## Crystals of three elements: minimum direct gap and volume per atom

Using VASP and the optB86b-vdW method, we computed the minimum direct gap and volume per atom for 13 crystals of three elements, and the table gathers them in one place. One column is different in kind: the mean atomic mass is simply worked out from the formula of each crystal.

| crystal | minimum direct gap (eV) | mean atomic mass (u) | volume per atom (Å³) |
|---|---|---|---|
| GaInN2 (R-3m) | 0.5 | 53.1 | 11.17 |
| TaVO5 (P2_1/m) | 1.7 | 44.6 | 13.00 |
| InAlN2 (P3m1) | 0.9 | 42.5 | 13.07 |
| HfSiC2 (P6_3mc) | 1.0 | 57.6 | 13.13 |
| GaInN2 (R3m) | 0.1 | 53.1 | 13.64 |
| KNbO3 (R-3) | 4.0 | 36.0 | 15.14 |
| Hf3Se2S4 (P3m1) | 1.3 | 91.3 | 22.96 |
| ZrSiO4 (F-43m) | 4.7 | 30.6 | 23.63 |
| Zn2CdSe3 (Imm2) | 0.8 | 80.0 | 24.91 |
| K2PdSe2 (Immm) | 1.3 | 68.5 | 26.74 |
| Al4Sb3As (Amm2) | 0.5 | 68.5 | 28.10 |
| Pb3Se2S (P-3m1) | 0.4 | 135.3 | 28.24 |
| Bi3SbTe6 (R-3m) | 0.2 | 151.4 | 34.09 |

The largest volume per atom belongs to Bi3SbTe6 (34.09 Å³), while GaInN2 (R-3m) has the smallest (11.17 Å³). There is a general tendency in the table for a larger volume per atom to go along with a higher mean atomic mass. The tendency does not hold everywhere. Compared with GaInN2 (R-3m), ZrSiO4 has a larger volume per atom (23.63 Å³ against 11.17 Å³) but a lower mean atomic mass (30.6 u against 53.1 u).